A table of computed maximum atomic spin moment, substitution energy and gap between filled and empty levels for point defects in crystals that contain oxygen

The table lists 14 point defects in crystals that contain oxygen with their maximum atomic spin moment, substitution energy and gap between filled and empty levels. We calculated these values with r2SCAN, using the unnamed code.

| crystal | crystal structure | defect | max. spin moment of an atom (μB) | substitution energy (eV) | gap between filled and empty levels (eV) |
|---|---|---|---|---|---|
| Sc2AlInO6 | R3 | Pb-doped, cell of 40 atoms | 0.1 | 6.957 | 0.42 |
| Al3GaO6 | R3 | Sn-doped, cell of 40 atoms | 0.1 | 4.007 | 0.34 |
| Th2SiGeO8 | I-4m2 | B-doped, cell of 48 atoms | 0.2 | 0.934 | 0.32 |
| SrO2 | Cmcm | K-doped, cell of 36 atoms | 0.2 | 4.038 | 0.00 |
| Ge2SnO6 | C2 | Bi-doped, cell of 36 atoms | 0.2 | 2.569 | 0.68 |
| InBO3 | R-3c | Hg-doped, cell of 40 atoms | 0.2 | 10.090 | 0.00 |
| ZrO2 | P2_1/c | Au-doped, cell of 24 atoms | 0.4 | 12.874 | 0.82 |
| TiO2 | Pnma | As-doped, cell of 24 atoms | 0.4 | 7.157 | 0.00 |
| MgWO4 | P2/c | Cu-doped, cell of 24 atoms | 0.7 | 5.336 | 0.52 |
| Ca2SnO4 | Pbam | V-doped, cell of 28 atoms | 0.8 | -2.084 | 1.52 |
| CaV2O5 | Pmmn | S-doped, cell of 32 atoms | 0.9 | 3.196 | 0.65 |
| SrTiO3 | I4/mcm | C-doped, cell of 40 atoms | 1.1 | 8.576 | 1.29 |
| Ta2O5 | C2/c | Na-doped, cell of 28 atoms | 1.3 | 13.366 | 0.89 |
| La2O3 | P-3m1 | Eu-doped, cell of 45 atoms | 6.1 | 1.499 | 0.90 |

In this set, the gap between filled and empty levels does not follow the substitution energy in any clear way. The substitution energy spans from -2.084 eV for V-doped Ca2SnO4 to 13.366 eV for Na-doped Ta2O5.

We consider neutral defects only. Their energies assume exchange of atoms with the pure elements.